This table contains maximum gap near the Fermi level, maximum atomic spin moment and change in volume per atom of 6 point defects in crystals that contain nitrogen, computed at the rVV10 level with the unnamed plane-wave code.

| crystal | crystal structure | defect | max. gap near the Fermi level (eV) | max. spin moment of an atom (μB) | change in volume (%) |
|---|---|---|---|---|---|
| PdN2O6 | P2_1/c | Ge-doped, cell of 36 atoms | 0.6 | 0.406 | 4.32 |
| AlB5N6 | Cm | Se-doped, cell of 36 atoms | 0.8 | 0.151 | 3.89 |
| AgNO2 | Imm2 | S-doped, cell of 32 atoms | 0.5 | 0.127 | 1.17 |
| AlB6N7 | R3 | C-doped, cell of 56 atoms | 2.2 | 0.243 | 1.03 |
| BN | P-6m2 | 5.56% C | 3.0 | 0.209 | 0.77 |
| HgCN2 | P2_1/c | Cu-doped, cell of 32 atoms | 1.0 | 0.470 | -2.80 |

In general, the change in volume per atom is smaller where the maximum gap near the Fermi level is larger. Not all crystals follow this pattern. For Ge-doped PdN2O6, the maximum gap near the Fermi level is 0.6 eV and thus larger than the 0.5 eV of S-doped AgNO2, while the change in volume per atom of Ge-doped PdN2O6 (4.32 %) is larger than that of S-doped AgNO2 (1.17 %). The maximum gap near the Fermi level ranges from 0.5 eV for S-doped AgNO2 to 3.0 eV for BN with 5.56% C. The mean maximum gap near the Fermi level is 2.0 eV for the 3 crystals that contain boron and 0.7 eV for all others.